**Calculated maximum gap near the Fermi level and maximum atomic spin moment for point defects in crystals that contain oxygen**

For 10 point defects in crystals that contain oxygen I calculated the maximum gap near the Fermi level and maximum atomic spin moment with PBEsol, using CP2K 2026.2, and collected the results below. The crystal structures were relaxed with r2SCAN beforehand.

```
crystal,crystal structure,defect,max. gap near the Fermi level (eV),max. spin moment of an atom (μB)
CaCO3,R-3c,"Ca vacancy, cell of 39 atoms",5.02,0.175
LuYTa2O8,C2,12.5% F,3.44,0.706
YNbO4,C2/c,"Y-on-Nb antisite, cell of 24 atoms",3.06,0.542
LuScTa2O8,P2,"Ta vacancy (site 1 of 2), cell of 23 atoms",2.57,0.252
HfTi2VO8,Pm,"O vacancy (site 8 of 8), cell of 23 atoms",2.30,1.028
Al4CdO7,C2/c,6.25% Hg,2.20,0.207
SiCO4,I4_1md,25% Ga,2.05,0.352
Mg2SiO4,Cmc2_1,"Sb-doped, cell of 42 atoms",2.05,0.557
HfTiO4,C2/m,16.7% Bi,1.69,0.331
In2Ge2O7,Fd-3m,"Ga-doped, cell of 44 atoms",1.19,0.073
```

Maximum atomic spin moment and maximum gap near the Fermi level don't follow each other in any obvious way here. The Ca vacancy in CaCO3 has the largest maximum gap near the Fermi level in the table at 5.02 eV, and Ga-doped In2Ge2O7 the smallest at 1.19 eV.